Each row is one of 13 crystals of space group C2/m, with its calculated longitudinal speed of sound and bulk modulus. The method was MACE-MPA-0, and the program was MACE.

| crystal | longitudinal speed of sound (km/s) | bulk modulus (GPa) |
|---|---|---|
| W2MoSi6 | 7.96 | 288.6 |
| TaNbP2 | 5.21 | 147.3 |
| Fe2Ni3 | 5.89 | 182.6 |
| Sr6Si2SO | 4.00 | 35.9 |
| Y4BiAsO4 | 4.52 | 84.7 |
| HfTi2RuO8 | 7.15 | 204.1 |
| KHf2BiO6 | 4.78 | 96.0 |
| AlGa2Au3O6 | 4.67 | 138.6 |
| HfTaNb2C4 | 7.49 | 328.9 |
| Nb3AlCo8 | 6.17 | 220.4 |
| Cd2Ag3BiO6 | 3.99 | 83.3 |
| Zr5WN6 | 6.95 | 262.3 |
| VInCd2O6 | 6.08 | 160.5 |

Crystals with a higher bulk modulus tend to have a higher longitudinal speed of sound. Fe2Ni3 breaks the tendency. With 182.6 GPa, its bulk modulus is higher than the 160.5 GPa of VInCd2O6. Its longitudinal speed of sound of 5.89 km/s is lower than the 6.08 km/s of VInCd2O6.